Below are calculated formation energy, density and volume per atom for 11 crystals that contain copper. The method throughout is PET-MAD-S 1.6, and the code is UPET. The mean atomic mass column is taken from the formula, not from any of the runs.

| crystal | structure | formation energy (eV/atom) | density (g/cm³) | volume per atom (Å³) | mean atomic mass (u) |
|---|---|---|---|---|---|
| CuAu4 | R-3m | 0.00 | 16.931 | 16.70 | 170 |
| CuAu2 | C2/c | 0.00 | 15.964 | 15.86 | 152 |
| Cu2Ir | CdI2 type | 0.06 | 13.947 | 12.67 | 106 |
| ZrCu | Cm | -0.15 | 7.364 | 17.45 | 77 |
| BaCu2As2 | I4/mmm | -0.63 | 6.637 | 20.73 | 83 |
| Cu2HgSiSe3S | Cm | -0.39 | 5.981 | 21.68 | 78 |
| CuCl | rock salt | -0.41 | 5.046 | 16.29 | 49 |
| Cu5SeS4 | R3m | -0.28 | 4.904 | 17.78 | 52 |
| LiCu | R-3m | 0.02 | 4.825 | 12.13 | 35 |
| Al2Cu | I4/mmm | -0.12 | 4.599 | 14.14 | 39 |
| CuBS2 | I-42d | -0.48 | 4.075 | 14.11 | 35 |

The density and the mean atomic mass mostly rise together here, with a few crystals out of step. For ZrCu and BaCu2As2 the rule breaks down. The density is 7.364 g/cm³ for ZrCu and 6.637 g/cm³ for BaCu2As2, while the mean atomic mass is 77 u for ZrCu and 83 u for BaCu2As2, so the mean atomic mass of ZrCu is lower. The volume per atom of BaCu2As2 is 20.73 Å³, against 17.45 Å³ for ZrCu. That is why BaCu2As2 is the less dense of the two even though its atoms are heavier, as density is mean atomic mass divided by volume per atom.